The table below lists 6 crystals of space group Imm2 that contain phosphorus with their lattice parameter b and lattice parameter a. All values were calculated with PBE in ABINIT.

| crystal | b (Å) | a (Å) |
|---|---|---|
| Ga2SbAsP2 | 4.05 | 3.979 |
| Ga2InAsP2 | 4.05 | 4.038 |
| AlGa2AsP2 | 3.95 | 3.949 |
| GaIn2AsP2 | 4.17 | 4.152 |
| NbVP2 | 3.29 | 3.244 |
| AlGaInP3 | 4.00 | 3.993 |

GaIn2AsP2 has the largest lattice parameter a of all entries (4.152 Å), while NbVP2 has the smallest (3.244 Å). In most cases, the crystal with the larger lattice parameter b also has the larger lattice parameter a. Ga2SbAsP2 and AlGaInP3 go against this tendency. With a lattice parameter b of 4.05 Å, Ga2SbAsP2 is above AlGaInP3 (4.00 Å), while the lattice parameter a of Ga2SbAsP2, 3.979 Å, is smaller than that of AlGaInP3, 3.993 Å. Averaged over the 3 crystals that contain indium, the lattice parameter a is 4.061 Å. For the remaining crystals the mean is 3.724 Å.